**Computed values of mean nearest-neighbour distance and surface energy for films with (100) faces**

This entry records calculated mean nearest-neighbour distance and surface energy for 10 films with (100) faces. All values were obtained with PBE as implemented in GPAW.

```
crystal          crystal structure    film  mean nearest-neighbour distance (Å)  surface energy (J/m²)
TaTe4(100)                  P4/mcc  13.2 Å                                2.896                    0.1
CsO2(100)                   I4/mmm   8.9 Å                                1.897                    0.2
Na2HgO2(100)                I4/mmm   3.5 Å                                2.064                    0.3
LaTi2TaO8(100)               I-4m2   3.5 Å                                1.862                    0.6
ZnGeN2(100)                 Pna2_1   8.3 Å                                1.860                    1.5
TiNbSi2Ge2(100)                 C2   8.6 Å                                2.556                    1.6
ZrAl3(100)                  I4/mmm   4.0 Å                                2.723                    1.7
W4BO(100)                    I-4m2   4.4 Å                                2.108                    1.9
TiSi2(100)                    Fddd   7.2 Å                                2.464                    2.1
Nb2AsP(100)                   Imm2   6.8 Å                                2.487                    2.3
```

No clear relation between the mean nearest-neighbour distance and the surface energy is apparent in this table.